Calculated lattice parameter b, density, density of states near the Fermi level and lattice parameter c of crystals of space group F222

This table collects the lattice parameter b, density, density of states near the Fermi level and lattice parameter c of 8 crystals of space group F222. The values come from PBE calculations carried out in Quantum ESPRESSO 7.5.

| crystal | b (Å) | density (g/cm³) | DOS within 0.2 eV of the Fermi level (states/eV per atom) | c (Å) |
|---|---|---|---|---|
| TiVSi4 | 8.125 | 4.349 | 0.336 | 8.46 |
| TiMoSi4 | 8.286 | 5.112 | 0.361 | 8.56 |
| TaSiGe | 8.785 | 9.968 | 0.337 | 8.71 |
| TiVGe4 | 8.550 | 6.966 | 0.455 | 8.73 |
| HfTaSi4 | 8.493 | 8.496 | 0.231 | 8.79 |
| TiTaGe4 | 8.699 | 8.833 | 0.344 | 8.87 |
| TiNbGe4 | 8.706 | 7.325 | 0.357 | 8.89 |
| NbAl4Mo | 8.430 | 5.093 | 0.826 | 9.12 |

- Crystals with a higher density tend to have a larger lattice parameter b as well.
- The trend does not hold for TiMoSi4 against NbAl4Mo. Although TiMoSi4 has a higher density, 5.112 g/cm³ compared with 5.093 g/cm³, its lattice parameter b of 8.286 Å is smaller than the 8.430 Å of NbAl4Mo.
- For the 3 entries that contain tantalum, the mean density comes to 9.099 g/cm³. For the rest it is 5.769 g/cm³.
- The density increases at every step along TiVGe4 6.966 g/cm³, TiNbGe4 7.325 g/cm³, TiTaGe4 8.833 g/cm³, where a single element is replaced by the one below it in the same group.